Table of minimum direct gap and density for crystals of four elements

Below are minimum direct gap and density of 13 crystals of four elements. All values were calculated with PBE in VASP.

```
crystal	structure	minimum direct gap (eV)	density (g/cm³)
SnPb2SeS2	Cm	0.404	6.806
Sr2TaInO6	C2/m	3.768	6.792
Zr2HfTi2O10	R-3m	1.893	6.544
CeSc2PbO6	R32	0.899	6.533
ZnPb2Se2S	Cm	1.423	6.460
Sr2ScTaO6	Amm2	1.772	6.031
YSc2InN4	P4/mmm	0.336	5.668
Zr2CuSbO6	P4/mmm	0.663	5.560
Li2TaNbO6	C2	3.913	5.082
GaHgS2Cl	P2/m	0.910	4.913
Cs3K3Br2O2	Fmmm	0.481	3.338
Cs2RbLaCl6	Fm-3m	4.867	2.810
KNaMg2As2	P4mm	0.896	2.809
```

Between minimum direct gap and density the table shows no evident link. The minimum direct gap of Cs2RbLaCl6, 4.867 eV, is the largest in the table. That of YSc2InN4, 0.336 eV, is the smallest. Crystals that contain tantalum (3 of them) average 3.151 eV in minimum direct gap. The others average 1.277 eV. PBE tends to give slightly larger volumes than measured. Densities are then slightly too low. These calculations do not show whether all of these crystals can be made. Some exist only on paper.